## Crystals of space group I4/mmm compared by Debye temperature and elastic constant C44

The table lists the Debye temperature and elastic constant C44 of 11 crystals of space group I4/mmm. All values were calculated with PBEsol in Quantum ESPRESSO.

\begin{tabular}{lrr}
\hline
crystal & elastic Debye temperature (K) & C44 (GPa) \\
\hline
Ba2Hg & 124.6 & 10.0 \\
Zn2CdBr4F2 & 211.5 & 7.9 \\
Na2HgO2 & 264.9 & 13.5 \\
SrCd2Si2 & 266.9 & 33.2 \\
Ca2PbN2 & 402.9 & 60.3 \\
SrFe2P2 & 451.1 & 62.0 \\
YRu2P2 & 501.9 & 93.4 \\
ScCu2Si2 & 508.1 & 88.3 \\
Al2Os & 536.8 & 195.5 \\
Ti2MoCN2 & 824.4 & 144.8 \\
Sc4AlN5 & 922.8 & 176.0 \\
\hline
\end{tabular}

Sorting by Debye temperature roughly sorts by elastic constant C44 in the same direction. The match is not exact. Compare Zn2CdBr4F2 with Ba2Hg. The Debye temperature of Zn2CdBr4F2 is higher, at 211.5 K versus 124.6 K. Its elastic constant C44, at 7.9 GPa versus 10.0 GPa, is lower all the same. The elastic constant C44 ranges from 7.9 GPa for Zn2CdBr4F2 to 195.5 GPa for Al2Os.